Calculated density and volume per atom of crystals of space group P6_3/mcm

The table below lists the density and volume per atom of 11 crystals of space group P6_3/mcm, as calculated with r2SCAN in VASP 6.6.1. The mean atomic mass is included for reference. It is obtained from the formula, not from the calculations.

| crystal | density (g/cm³) | mean atomic mass (u) | volume per atom (Å³) |
|---|---|---|---|
| Li2CO3 | 2.56 | 12 | 8.0 |
| K2CO3 | 2.57 | 23 | 14.9 |
| Na2CO3 | 2.75 | 18 | 10.7 |
| Rb2CO3 | 3.71 | 38 | 17.2 |
| Li2Se3C | 3.86 | 44 | 18.8 |
| Sc5Ga3 | 4.28 | 54 | 21.1 |
| Cs2CO3 | 4.39 | 54 | 20.6 |
| Y5Si3 | 4.43 | 66 | 24.7 |
| Zr5CuSn3 | 7.64 | 97 | 21.1 |
| Zr5Sn4 | 7.69 | 103 | 22.3 |
| Hf3Ti2Ga3 | 9.68 | 105 | 18.0 |

In this set, the density is highest for Hf3Ti2Ga3 and lowest for Li2CO3, with values of 9.68 g/cm³ and 2.56 g/cm³. A higher density tends to go with a higher mean atomic mass in this table. An exception is found in Na2CO3 and K2CO3: Na2CO3 has the higher density of the two (2.75 g/cm³ against 2.57 g/cm³), yet its mean atomic mass is lower than that of K2CO3 (18 u against 23 u). The lower density of K2CO3 compared with Na2CO3 results from the room taken up by its atoms: the volume per atom is 14.9 Å³ for K2CO3 against 10.7 Å³ for Na2CO3. The mean atomic mass of K2CO3 is in fact larger, but density is mass per volume, and the difference in volume is the greater effect. The 6 crystals that contain carbon have a mean density of 3.31 g/cm³, the others one of 6.74 g/cm³.